### Computed substitution energy, change in volume per atom and distance to the site's neighbours for point defects in crystals that contain nitrogen

The table below lists the calculated substitution energy, change in volume per atom and distance to the site's neighbours of 12 point defects in crystals that contain nitrogen. All values were obtained with MACE-MPA-0 in MACE.

| crystal | crystal structure | defect | substitution energy (eV) | change in volume (%) | mean distance to neighbours (Å) |
|---|---|---|---|---|---|
| RbScCdN2 | P-4m2 | K-doped, cell of 30 atoms | -0.06 | -0.831 | 3.1362 |
| ZrHf5N6 | P2/m | As-doped, cell of 24 atoms | 4.63 | 4.840 | 2.4902 |
| HfN | rock salt | Bi-doped, cell of 32 atoms | 7.88 | 2.832 | 2.4073 |
| YSc2N3 | Immm | O-doped, cell of 30 atoms | -3.51 | -0.633 | 2.3763 |
| ZrN | rock salt | B-doped, cell of 32 atoms | 1.50 | 0.883 | 2.3335 |
| ZrHfTiN3 | P3m1 | B-doped, cell of 24 atoms | 1.98 | 1.350 | 2.2988 |
| Sc4AlInN6 | C2 | C-doped, cell of 48 atoms | 2.99 | 0.611 | 2.2395 |
| ZrTi4N5 | R-3m | O-doped, cell of 40 atoms | -1.66 | 0.364 | 2.2213 |
| GaIn5N6 | P31m | Sn-doped, cell of 36 atoms | 0.49 | -0.202 | 2.1320 |
| ZnSiN2 | Pna2_1 | In-doped, cell of 32 atoms | 4.55 | 3.592 | 2.0999 |
| Nb3Ga3N8 | Pm | Sn-doped, cell of 28 atoms | 1.23 | 1.006 | 2.0793 |
| Ge3N4 | P6_3/m | Fe-doped, cell of 42 atoms | 1.81 | 0.352 | 1.8686 |

Of all the entries, Bi-doped HfN reaches the highest substitution energy, 7.88 eV, whereas O-doped YSc2N3 shows the lowest, -3.51 eV. In general, the substitution energy is higher where the change in volume per atom is larger, although the trend is not strict. An exception is O-doped ZrTi4N5: its change in volume per atom is larger than that of Sn-doped GaIn5N6 (0.364 % against -0.202 %), yet its substitution energy is lower (-1.66 eV against 0.49 eV). The 3 crystals that contain hafnium have a mean substitution energy of 4.83 eV, while the others average 0.82 eV. Energies of the neutral defects are given relative to the pure elements, with which atoms are exchanged.